Band gap and effective electron mass across crystals that contain zirconium

For 10 crystals that contain zirconium I calculated the band gap and effective electron mass with SCAN, using VASP 6.6.1, and collected the results below. Structures: relaxed earlier with r2SCAN, then used as they were. No calculation is behind the mean atomic mass. It is read off the formula.

```
crystal        structure  band gap (eV)  mean atomic mass (u)  electron mass (mₑ)
ZrHfGe2O8           Amm2          1.503                  45.2               0.292
ZrSi4Sn3S2O14         Pm          1.788                  35.3               0.407
Ba4ZrTiSn2O12     I4/mmm          2.699                  55.9               0.317
ZrHfSnPb3O9           Pm          3.102                  76.9               0.372
Zr2SnPb3O9            Cm          3.365                  71.1               0.371
ZrHfTi2O8           P422          3.388                  41.1               3.269
BaSrZr2O6         P4/mmm          3.788                  50.3               0.514
SrCaZr2O6         P4/mmm          3.880                  40.6               0.519
Zr3SiO8             Amm2          3.984                  35.8               1.319
Ca2ZrHfO6         P4/mmm          4.005                  44.6               0.523
```

There is a rough trend. A larger effective electron mass usually comes with a larger band gap. ZrSi4Sn3S2O14 and Zr2SnPb3O9 go against this. ZrSi4Sn3S2O14 has the larger effective electron mass of the two (0.407 mₑ against 0.371 mₑ), yet its band gap is smaller: 1.788 eV against 3.365 eV. The largest effective electron mass belongs to ZrHfTi2O8 (3.269 mₑ), the smallest to ZrHfGe2O8 (0.292 mₑ).